# Crystals of three elements: minimum direct gaps

For 12 crystals of three elements, the minimum direct gaps given here were calculated with PW91, using ABINIT 10.8.3. The crystal structures had been relaxed with r2SCAN before these calculations. The column for mean atomic mass needs no calculation, since it follows from the chemical formula.

```
crystal,structure,mean atomic mass (u),minimum direct gap (eV)
Tl3BiSe3,R3m,151.29,1.0
Tl3AsSe3,R3m,132.14,0.8
BiSI,Pnma,122.65,1.8
K2PtBr6,Fm-3m,83.63,1.1
Na3YBr6,Fm-3m,63.73,3.1
Cs2TiCl6,Fm-3m,58.49,2.3
HfSiO4,F-43m,45.10,4.9
BaCaF4,P4/mmm,42.23,6.6
SnSiO4,F-43m,35.13,3.0
SiGeO4,F-43m,27.45,4.4
TiSiO4,F-43m,23.32,4.4
SiCO4,F-43m,17.35,6.0
```

Crystals with a larger minimum direct gap mostly have a lower mean atomic mass. For BaCaF4 (minimum direct gap 6.6 eV, mean atomic mass 42.23 u) and TiSiO4 (minimum direct gap 4.4 eV, mean atomic mass 23.32 u), the tendency fails: the larger minimum direct gap belongs to BaCaF4, yet its mean atomic mass is higher. The 5 crystals that contain silicon have a mean minimum direct gap of 4.5 eV, and the others one of 2.4 eV.